Below you find the ionisation energy, electron affinity and band gap of 10 films that contain phosphorus. None of these values were measured. They were calculated with PBEsol in SIESTA. The crystal structures were relaxed before these calculations. This was done with another method, r2SCAN.

| crystal | crystal structure | film | ionisation energy (eV) | electron affinity (eV) | band gap (eV) |
|---|---|---|---|---|---|
| In3AsPN(11-20) | P3m1 | 7.9 Å | 5.02 | 4.4 | 0.66 |
| AlInSbP(11-20) | R3m | 8.5 Å | 5.00 | 3.9 | 1.11 |
| In3AsP2(11-20) | P3m1 | 6.3 Å | 5.06 | 4.4 | 0.61 |
| BP(10-10) | wurtzite | 8.3 Å | 5.14 | 4.5 | 0.69 |
| AlGa2As2P(010) | Cm | 7.9 Å | 5.20 | 4.1 | 1.15 |
| In5P3N2(11-20) | R3m | 5.8 Å | 4.88 | 4.4 | 0.47 |
| AlGa3InP5(11-20) | R3m | 5.9 Å | 5.42 | 4.9 | 0.52 |
| B2PN(11-20) | R3m | 8.7 Å | 4.85 | 4.6 | 0.20 |
| CaCuP(11-20) | P6_3/mmc | 8.0 Å | 3.49 | 2.6 | 0.84 |
| Al5As3P2(100) | I-4m2 | 5.9 Å | 5.28 | 5.0 | 0.29 |

There is a tendency in the table. Crystals with a larger electron affinity generally show a smaller band gap. It holds for most crystals, but not necessarily for all. Be careful with this trend. For BP(10-10), the electron affinity is 4.5 eV and the band gap is 0.69 eV. For In3AsP2(11-20), the electron affinity is 4.4 eV and the band gap is 0.61 eV. Here the larger electron affinity comes with a band gap that is larger.

Likewise, AlGa2As2P(010) and CaCuP(11-20) do not fit the tendency. The electron affinity of AlGa2As2P(010), 4.1 eV, is larger than the 2.6 eV of CaCuP(11-20). Even so, AlGa2As2P(010) has the larger band gap. Its value is 1.15 eV, while CaCuP(11-20) has 0.84 eV. The band gap is largest for AlGa2As2P(010). Its value is 1.15 eV. The band gap is smallest for B2PN(11-20). Its value is 0.20 eV. The table contains 3 crystals that contain nitrogen. For these, the mean band gap comes to 0.44 eV. For all others it comes to 0.74 eV.